Table of surface energy and minimum direct gap for films with (0001) faces that contain oxygen

The surface energy and minimum direct gap in this table belong to 18 films with (0001) faces that contain oxygen and result from calculations with PBEsol in GPAW.

```
crystal         crystal structure    film  surface energy (J/m²)  minimum direct gap (eV)
AlCoO3(0001)                  R-3  17.1 Å                    1.6                    0.733
Bi2O3(0001)                  R-3c   6.9 Å                    0.7                    2.088
CO2(0001)                  P3_121   4.6 Å                   -0.8                    5.644
In2O3(0001)                  R-3c  14.6 Å                    1.2                    1.243
ZnSnO3(0001)                  R-3   9.4 Å                    0.5                    2.130
Y2O3(0001)                   R-3c   5.0 Å                    1.4                    2.538
CaSnO3(0001)                  R-3  20.3 Å                    0.9                    3.211
Rh2O3(0001)                  R-3c   9.2 Å                    1.5                    0.414
YOF(0001)                    R-3m  18.8 Å                    1.1                    4.764
Mg2Pt3O8(0001)               R-3m   9.7 Å                    0.7                    1.726
SiO2(0001)                 P3_121   5.5 Å                    2.3                    3.579
InAu3O2(0001)                R-3m   6.8 Å                    0.1                    0.460
GeO2(0001)                 P3_121   7.6 Å                    0.8                    2.844
MgSnO3(0001)                  R-3   9.4 Å                    1.0                    3.190
Ti3Zn2O8(0001)               R-3m   4.7 Å                    0.4                    2.606
Sc2O3(0001)                 P-3m1   5.6 Å                    0.6                    3.933
ScInO3(0001)                  R-3   4.8 Å                    1.3                    2.201
Ga2O3(0001)                  R-3c   9.0 Å                    1.7                    2.910
```

This set of crystals shows no clear link between minimum direct gap and surface energy. Of all entries, CO2(0001) shows the largest minimum direct gap (5.644 eV) and Rh2O3(0001) the smallest (0.414 eV).